Computed mean nearest-neighbour distance, density of states near the Fermi level and work function for films with (110) faces

For 7 films with (110) faces, I ran PBEsol calculations in the unnamed code and collected the mean nearest-neighbour distance, density of states near the Fermi level and work function in the table below.

| crystal | crystal structure | film | mean nearest-neighbour distance (Å) | DOS within 0.2 eV of the Fermi level (states/eV per atom) | work function (eV) |
|---|---|---|---|---|---|
| Ra(110) | – | 11 Å, Ra at the surface | 4.3483 | 0.97 | 2.4 |
| Ti(110) | fcc | 14.3 Å | 2.7911 | 1.59 | 3.4 |
| TaMoN(110) | P4/nmm | 4.3 Å | 2.1457 | 0.60 | 3.9 |
| W6Mo(110) | C2/m | 4.3 Å | 2.4930 | 0.96 | 4.6 |
| V(110) | bcc | 8.4 Å | 2.4570 | 1.58 | 4.9 |
| BeNi(110) | CsCl type | 5.5 Å | 2.2106 | 0.42 | 5.1 |
| VO2(110) | rutile | 9.6 Å | 1.8435 | 0.38 | 5.3 |

There is a tendency for the work function to be smaller where the mean nearest-neighbour distance is larger. V(110) has a larger mean nearest-neighbour distance than TaMoN(110) (2.4570 Å vs. 2.1457 Å), yet the work function of V(110) is larger: 4.9 eV vs. 3.9 eV.